**Crystals of two elements: volume per atom and density**

We calculate the volume per atom and density of 11 crystals of two elements with HF, running the unnamed code, and collect the results in this table. The calculations do not produce the mean atomic mass. We compute it from the formula.

```
crystal    structure  volume per atom (Å³)  density (g/cm³)  mean atomic mass (u)
HfN        CsCl type                  11.4             14.1                 96.25
NbTe         WC type                  21.9              8.4                110.25
AlRu       CsCl type                  13.4              7.9                 64.03
ZnO        CsCl type                   9.3              7.2                 40.69
GaAs     zinc blende                  23.9              5.0                 72.32
MnO      zinc blende                  14.5              4.1                 35.47
MgO        rock salt                   9.2              3.7                 20.15
BN       zinc blende                   5.8              3.5                 12.41
AlN         wurtzite                  10.3              3.3                 20.49
SiC      zinc blende                  10.4              3.2                 20.05
BP       zinc blende                  12.1              2.9                 20.89
```

BN shows the smallest volume per atom (5.8 Å³), while GaAs shows the largest (23.9 Å³). The volume per atom and the mean atomic mass tend to rise together: a larger volume per atom usually comes with a higher mean atomic mass. Compare MnO with HfN: MnO has a larger volume per atom (14.5 Å³ against 11.4 Å³), and still its mean atomic mass is lower (35.47 u against 96.25 u). The 3 crystals that contain nitrogen have a mean volume per atom of 9.2 Å³. The others average 14.3 Å³.